Below are calculated band gap and effective hole mass for 7 crystals that contain silicon. The calculations used r2SCAN and ran in the unnamed plane-wave code.

| crystal | band gap (eV) | hole mass (mₑ) |
|---|---|---|
| LuYSi2O7 (C2) | 5.38 | 2.56 |
| ZrHfSiGeO8 (Pmmm) | 2.21 | 2.54 |
| TiSiO4 (P2_1/c) | 1.91 | 1.71 |
| ZnSiN2 (Pna2_1) | 3.87 | 1.18 |
| CdAg2SiS4 (I-42m) | 1.41 | 0.97 |
| CaCu2SiSeS3 (Cm) | 1.83 | 0.73 |
| TiSi2C3 (I-4m2) | 1.12 | 0.70 |

As a rule, the band gap goes up with the effective hole mass. It is a tendency, not a law. Not every crystal fits. ZrHfSiGeO8 has a larger effective hole mass than ZnSiN2, 2.54 mₑ against 1.18 mₑ. Yet its band gap is smaller, 2.21 eV against 3.87 eV. One caution applies. Some of these crystals exist only on paper, and calculations like these do not reveal which ones can be made.